The table lists the effective hole mass and band gap of 8 crystals that contain aluminium, calculated with PW91 in VASP. Prior to these calculations, the structures were relaxed with PBE. The mean atomic mass in the table was obtained directly from the formula and not from the calculations.

```
crystal      structure  hole mass (mₑ)  mean atomic mass (u)  band gap (eV)
Al2GaInSb4       P-4m2           0.059                  90.7          0.296
AlGaSbAs            Cm           0.087                  73.3          0.385
Al2Ga2SbAs3         Cm           0.107                  67.5          0.330
Al5InAs3P3          P1           0.262                  47.3          1.482
Al2GaInP4        P-4m2           0.263                  45.3          1.601
Al2GaInN4        P-4m2           0.464                  36.8          1.637
AlCuS2           I-42d           0.732                  38.7          1.651
Al3InO6             Cm           2.916                  29.2          3.093
```

The calculations placed Al3InO6 at the top of the range in effective hole mass, with 2.916 mₑ, and Al2GaInSb4 at the bottom, with 0.059 mₑ. The effective hole mass tended to rise with the band gap. The comparison of AlGaSbAs with Al2Ga2SbAs3 ran counter to this: a band gap of 0.385 eV against 0.330 eV came with an effective hole mass of 0.087 mₑ against 0.107 mₑ, so the effective hole mass of AlGaSbAs was smaller. The 5 crystals that contain gallium had a mean effective hole mass of 0.196 mₑ, compared with 1.303 mₑ for the others.